### Ionisation energy and minimum direct gap across films that contain gallium, calculated values

The table below lists the ionisation energy and minimum direct gap of 16 films that contain gallium, which I calculated with HSE06 in VASP 6.6.1. The crystal structures were relaxed beforehand with PBEsol.

<table>
<tr><th>crystal</th><th>crystal structure</th><th>film</th><th>ionisation energy (eV)</th><th>minimum direct gap (eV)</th></tr>
<tr><td>AlGa2Sb2As(100)</td><td>Imm2</td><td>8.5 Å</td><td>5.08</td><td>1.216</td></tr>
<tr><td>GaIn2As3(010)</td><td>Imm2</td><td>12.6 Å</td><td>5.15</td><td>1.234</td></tr>
<tr><td>AlGaSbAs(11-20)</td><td>R3m</td><td>10.5 Å</td><td>5.24</td><td>1.313</td></tr>
<tr><td>GaIn2As2P(11-20)</td><td>P3m1</td><td>6.2 Å</td><td>5.42</td><td>1.329</td></tr>
<tr><td>Ga2SbAs(110)</td><td>–</td><td>9 Å, As at the surface</td><td>5.08</td><td>1.390</td></tr>
<tr><td>Al3GaSb3P(010)</td><td>Cm</td><td>10.6 Å</td><td>5.31</td><td>1.448</td></tr>
<tr><td>GaInSbAs(11-20)</td><td>P3m1</td><td>8.6 Å</td><td>5.26</td><td>1.744</td></tr>
<tr><td>GaIn4As4P(100)</td><td>I-4m2</td><td>4.2 Å</td><td>5.49</td><td>1.946</td></tr>
<tr><td>GaCuTeS(11-20)</td><td>R3m</td><td>7.9 Å</td><td>5.47</td><td>2.002</td></tr>
<tr><td>Al2GaSb3(11-20)</td><td>P3m1</td><td>4.4 Å</td><td>5.45</td><td>2.021</td></tr>
<tr><td>Al3GaSb4(11-20)</td><td>R3m</td><td>4.4 Å</td><td>5.48</td><td>2.061</td></tr>
<tr><td>AlGa2AsP2(010)</td><td>Cm</td><td>7.8 Å</td><td>5.82</td><td>2.108</td></tr>
<tr><td>GaCuSeS(010)</td><td>Cc</td><td>7.7 Å</td><td>5.98</td><td>2.420</td></tr>
<tr><td>GaAgTe2(110)</td><td>I-42d</td><td>4.5 Å</td><td>6.06</td><td>2.704</td></tr>
<tr><td>Al2GaP3(11-20)</td><td>P3m1</td><td>3.9 Å</td><td>6.36</td><td>3.040</td></tr>
<tr><td>ScGaN2(11-20)</td><td>P3m1</td><td>6.7 Å</td><td>5.11</td><td>3.114</td></tr>
</table>

I see a tendency for the ionisation energy to follow the minimum direct gap: where the minimum direct gap is larger, the ionisation energy is mostly higher too. Not every crystal fits. Compared with GaIn4As4P(100), ScGaN2(11-20) has a larger minimum direct gap (3.114 eV versus 1.946 eV) but a lower ionisation energy (5.11 eV versus 5.49 eV). No crystal in the table exceeds ScGaN2(11-20) in minimum direct gap (3.114 eV), and none falls below AlGa2Sb2As(100) (1.216 eV). I split the table into the 8 crystals that contain arsenic and the remainder. The mean minimum direct gap is 1.535 eV in the first group and 2.351 eV in the second.